The densities of states near the Fermi level shown here for 12 crystals of space group I4/mmm were not measured but calculated, with SCAN as implemented in VASP 6.6.1. These calculations were performed on structures relaxed in advance with PBEsol. The mean atomic mass given in the table was not a result of the calculations but followed directly from the chemical formula.

```
crystal	DOS within 0.2 eV of the Fermi level (states/eV per atom)	mean atomic mass (u)
Ti2VCN2	0.39	31.12
Sr2MoO4	0.33	47.88
HfTi2CN2	0.36	52.37
CsSc2P2	0.60	56.95
Sr2IrS2O2	0.44	66.23
Zr2HfCN2	0.24	66.83
LiAg3	0.28	82.64
Zr4Sb4C	0.69	95.99
BaPd2As2	0.41	100.00
InCd2	0.32	113.21
In2Cd	0.40	114.02
InPb2	0.51	176.41
```

For these crystals, the density of states near the Fermi level was not a useful guide to the mean atomic mass, as the two showed no clear relation.